# Computed density of states near the Fermi level and substitution energy for point defects in crystals that contain tin

Here I report calculated density of states near the Fermi level and substitution energy for 11 point defects in crystals that contain tin. All values come from PBE calculations carried out in VASP.

| crystal | crystal structure | defect | DOS within 0.4 eV of the Fermi level (states/eV per atom) | substitution energy (eV) |
|---|---|---|---|---|
| Ti6Sn2B | P-62m | Sb-doped, cell of 27 atoms | 0.773 | -0.60 |
| CdSnTe3 | R3m | Sb-doped, cell of 35 atoms | 0.593 | 0.20 |
| Mg6AlSn | P-6m2 | Ag-doped, cell of 24 atoms | 0.423 | -0.17 |
| AuSn | NiAs type | Cd-doped, cell of 32 atoms | 0.345 | 0.12 |
| InAg6Sn | Pmm2 | Mg-doped, cell of 32 atoms | 0.301 | -0.75 |
| AgSnSe2 | R-3m | Cl-doped, cell of 28 atoms | 0.291 | -0.49 |
| AlCu3Ag3Sn | Pm | Zn-doped, cell of 32 atoms | 0.277 | -0.16 |
| Si3Ge4Sn2C | Imm2 | V-doped, cell of 30 atoms | 0.231 | 1.76 |
| Si3Sn | C2/m | Bi-doped, cell of 32 atoms | 0.228 | 0.77 |
| LiInSn | half-Heusler | Ge-doped, cell of 24 atoms | 0.193 | 0.69 |
| Si2GeSn | P3m1 | Bi-doped, cell of 32 atoms | 0.134 | 0.86 |

- Crystals with a higher substitution energy tend to have a lower density of states near the Fermi level.
- An exception: Sb-doped CdSnTe3 has a higher substitution energy than Cl-doped AgSnSe2 (0.20 eV against -0.49 eV), yet its density of states near the Fermi level of 0.593 states/eV per atom is higher than the 0.291 states/eV per atom of Cl-doped AgSnSe2.
- The density of states near the Fermi level ranges from 0.134 states/eV per atom for Bi-doped Si2GeSn to 0.773 states/eV per atom for Sb-doped Ti6Sn2B.
- The 3 crystals that contain silicon have a mean density of states near the Fermi level of 0.198 states/eV per atom, against 0.399 states/eV per atom for the rest.

I consider neutral defects only, with energies taken relative to the pure elements as the reservoirs for exchanged atoms.